Below we give the density, mean nearest-neighbour distance and formation energy for 12 crystals of space group Immm, as calculated with r2SCAN in the unnamed plane-wave code.

| crystal | density (g/cm³) | mean nearest-neighbour distance (Å) | formation energy (eV/atom) |
|---|---|---|---|
| In5Fe6Pb | 8.2 | 2.68 | 0.101 |
| HfNbSi2 | 8.2 | 2.64 | -0.416 |
| Ni2Mo | 9.8 | 2.52 | -0.043 |
| CoNi4Si10 | 5.0 | 2.30 | -0.392 |
| Zr2HfO6 | 7.7 | 2.19 | -3.701 |
| Zr4NbO10 | 6.3 | 2.18 | -3.445 |
| Th2CoN3 | 11.1 | 2.13 | -1.439 |
| Sr2CuO3 | 5.5 | 2.13 | -2.309 |
| Ti2NbVO8 | 4.8 | 1.96 | -3.063 |
| TiIr2WO8 | 9.5 | 1.95 | -1.836 |
| Ir3SiO8 | 10.2 | 1.86 | -1.347 |
| Ca3MgC8 | 2.1 | 1.64 | -0.036 |

With 0.101 eV/atom, In5Fe6Pb reaches the highest formation energy of the set. Zr2HfO6 marks the other end with -3.701 eV/atom. Across the table, the formation energy gives no clear indication of the mean nearest-neighbour distance.